### Computed Fermi velocity and density of states near the Fermi level of selected crystals of space group P4/mmm

For 19 crystals of space group P4/mmm, the Fermi velocity and density of states near the Fermi level were calculated in FLEUR with revPBE. The results are tabulated here. Before these calculations, each structure was relaxed with PBE. The mean atomic mass is not a calculated result. It follows from the formula.

| crystal | mean Fermi velocity (×10⁵ m/s) | mean atomic mass (u) | DOS within 0.2 eV of the Fermi level (states/eV per atom) |
|---|---|---|---|
| Mn2PdIr | 3.18 | 102.1 | 0.7 |
| CaCuO2 | 6.57 | 33.9 | 0.2 |
| RhRe | 5.05 | 144.6 | 0.9 |
| Mn2PdPt | 6.09 | 102.8 | 0.5 |
| FeNiIr2 | 3.16 | 124.7 | 1.2 |
| TiAl | 3.67 | 37.4 | 0.9 |
| HfTiCN | 6.70 | 63.1 | 0.3 |
| CaCuS2 | 6.76 | 41.9 | 0.3 |
| FePd | 4.73 | 81.1 | 0.7 |
| ZnNiCu2 | 6.23 | 62.8 | 0.3 |
| TiCrCN | 3.03 | 31.5 | 0.6 |
| InAu | 11.58 | 155.9 | 0.3 |
| TaCu | 4.92 | 122.2 | 0.9 |
| ZrTiN2 | 7.18 | 41.8 | 0.4 |
| Mn2CoPd | 3.73 | 68.8 | 0.5 |
| CaCuSe2 | 6.75 | 65.4 | 0.3 |
| Mn2PdRh | 3.78 | 79.8 | 0.5 |
| ZrHfN2 | 10.09 | 74.4 | 0.3 |
| ZrMoN2 | 4.98 | 53.8 | 0.7 |

Where the Fermi velocity is higher, the density of states near the Fermi level is usually lower. RhRe has a higher Fermi velocity than TiCrCN (5.05 ×10⁵ m/s against 3.03 ×10⁵ m/s). Its density of states near the Fermi level is nevertheless higher: 0.9 states/eV per atom against 0.6 states/eV per atom.